For 8 crystals that contain bismuth, the longitudinal speed of sound, transverse speed of sound and Young's modulus given below were calculated at the PET-OMat-S+D3(BJ) level using UPET.

```
crystal           longitudinal speed of sound (km/s)  transverse speed of sound (km/s)  Young's modulus (GPa)
Ag2BiSbS4 (C2/m)                                 3.9                              1.85                     62
In3BiS6 (P2_1/m)                                 3.5                              1.96                     53
Bi3Sb5 (R3m)                                     2.8                              1.56                     50
NaLi5Bi2 (P3m1)                                  3.4                              2.11                     49
Ca3BiCl3 (Pm-3m)                                 4.1                              2.34                     47
Bi3SbTe5Se (Cm)                                  2.8                              1.55                     46
BiSb3Te6 (Pm)                                    2.7                              1.52                     41
BiSb7Te12 (R3m)                                  2.7                              1.52                     39
```

A higher Young's modulus is, for the most part, accompanied by a higher longitudinal speed of sound. The tendency does not hold for In3BiS6 compared with Ca3BiCl3. Although the Young's modulus of In3BiS6 is higher, 53 GPa as opposed to 47 GPa, its longitudinal speed of sound of 3.5 km/s is lower than the 4.1 km/s of Ca3BiCl3.